Computed change in volume per atom, distance to the site's neighbours and maximum gap near the Fermi level of point defects in crystals that contain selenium

Using r2SCAN+D4 in VASP, we calculated the change in volume per atom, distance to the site's neighbours and maximum gap near the Fermi level of 7 point defects in crystals that contain selenium, which the table below summarizes.

| crystal | crystal structure | defect | change in volume (%) | mean distance to neighbours (Å) | max. gap near the Fermi level (eV) |
|---|---|---|---|---|---|
| Ga4Te2SeS | P3m1 | Sb-doped, cell of 32 atoms | 1.3 | 2.61 | 0.44 |
| BiSbTe2Se | R3m | 25% As | -2.2 | 2.99 | 0.35 |
| Cd4Te3Se | Amm2 | 25% Ga | -1.3 | 2.73 | 0.41 |
| Bi2Te2Se | P2/m | 25% I | 2.5 | 3.40 | 0.51 |
| ZnCdSe2 | P3m1 | 25% Cl | 4.1 | 2.59 | 0.70 |
| Bi2Sb2Te5Se | Cm | Br-doped, cell of 30 atoms | -0.3 | 3.11 | 0.51 |
| Mg3Se2S | P-3m1 | 8.33% Al | -0.1 | 2.66 | 1.30 |

Where the change in volume per atom is larger, the maximum gap near the Fermi level is usually larger too. The trend does not hold for Bi2Te2Se with 25% I and Mg3Se2S with 8.33% Al. Although the change in volume per atom of Bi2Te2Se with 25% I is larger (2.5 % compared with -0.1 %), its maximum gap near the Fermi level is smaller, at 0.51 eV against 1.30 eV. ZnCdSe2 with 25% Cl has the largest change in volume per atom in the table, and BiSbTe2Se with 25% As has the smallest change in volume per atom.